The values in this table were calculated, not taken from elsewhere: mean nearest-neighbour distance and density of states near the Fermi level for 10 crystals of space group R-3m that contain tin, from LDA runs in VASP.

| crystal | mean nearest-neighbour distance (Å) | DOS within 0.2 eV of the Fermi level (states/eV per atom) |
|---|---|---|
| SnP | 2.54 | 0.094 |
| SnC | 1.86 | 0.134 |
| GeSn | 2.54 | 0.171 |
| TiSnN2 | 2.19 | 0.176 |
| La2GaAg4Sn | 2.93 | 0.276 |
| Sn2CO | 2.40 | 0.381 |
| CoNiSn4 | 2.62 | 0.389 |
| In2CuIrSn2 | 2.70 | 0.458 |
| Ni4CuAuSn2 | 2.51 | 0.476 |
| Ni3Sn2S2 | 2.30 | 0.485 |

The mean nearest-neighbour distance did not follow the density of states near the Fermi level in any clear way here. In terms of density of states near the Fermi level, Ni3Sn2S2 was at the top with 0.485 states/eV per atom and SnP at the bottom with 0.094 states/eV per atom.

Whether all of these crystals can be made was not something the calculations could show, and a few exist only on paper.